Crystals that contain oxygen and their band gaps

The numbers below are calculated, not measured. They give band gaps for 11 crystals that contain oxygen, from HSEsol runs in VASP 6.6.1. The structures were relaxed with PBE before these calculations. The mean atomic mass follows from the formula alone. The calculations don't give it.

| crystal | mean atomic mass (u) | band gap (eV) |
|---|---|---|
| LuScBi2O6 (P3m1) | 73.4 | 2.6 |
| HfTi2Pb3O9 (P4/mmm) | 69.3 | 2.8 |
| ScIn3O6 (R3) | 48.5 | 3.4 |
| HfTiO4 (P2_1/m) | 48.4 | 4.8 |
| HfTiO4 (P-42_1m) | 48.4 | 3.8 |
| BaTiO3 (P4mm) | 46.6 | 3.2 |
| Zr2HfTiO8 (I-42m) | 44.7 | 5.0 |
| MgZnSnO4 (Pmc2_1) | 38.9 | 3.3 |
| AlInO3 (R32) | 38.0 | 3.9 |
| ZrTi3O8 (P3m1) | 30.2 | 4.9 |
| Cu2H2SO (Pm) | 29.5 | 1.3 |

Zr2HfTiO8 has the largest band gap, at 5.0 eV. Cu2H2SO has the smallest, at 1.3 eV. Mean atomic mass and band gap don't seem related here. Neither one tells you much about the other. The mean band gap is 4.1 eV for the 6 crystals that contain titanium. For all others it is 2.9 eV.